# Defect formation energy and density of states near the Fermi level for a set of point defects in crystals that contain scandium

Here are the defect formation energy and density of states near the Fermi level I calculated for 12 point defects in crystals that contain scandium, using PBEsol as implemented in VASP.

```
crystal    crystal structure                               defect  defect formation energy (eV)  DOS within 0.4 eV of the Fermi level (states/eV per atom)
LaScIr4                F-43m  Ir-on-Sc antisite, cell of 24 atoms                           3.9                                                        0.9
ScIrAs                 P-62m     N interstitial, cell of 28 atoms                           0.2                                                        0.4
ScCd3               P6_3/mmc    Cd interstitial, cell of 25 atoms                           2.3                                                        0.5
ScSn3               P6_3/mmc  Sc-on-Sn antisite, cell of 24 atoms                          −1.6                                                        0.6
ScRuP                  P-62m   P-on-Ru antisite, cell of 27 atoms                           1.3                                                        0.4
ScTaB4                  Pmmm         Ta vacancy, cell of 23 atoms                           5.3                                                        0.2
Sc3SnC                 Pm-3m    Sc interstitial, cell of 36 atoms                           4.6                                                        0.6
ScN                rock salt     H interstitial, cell of 33 atoms                           0.8                                                        0.1
LaScSb                I4/mmm         Sb vacancy, cell of 29 atoms                           4.2                                                        1.4
Sc3In             Cu3Au type         In vacancy, cell of 31 atoms                           2.6                                                        1.6
ScCu2N2Cl              P-6m2          N vacancy, cell of 23 atoms                          −0.8                                                        0.5
ScNi2            cubic Laves     N interstitial, cell of 25 atoms                          −0.1                                                        0.7
```

No crystal in the table has a density of states near the Fermi level above that of the In vacancy in Sc3In, which is 1.6 states/eV per atom, or below that of the H interstitial in ScN, which is 0.1 states/eV per atom. The density of states near the Fermi level and the defect formation energy do not seem to be connected in any obvious way here. The defects are all neutral, and their energies refer to atoms exchanged with the pure elements.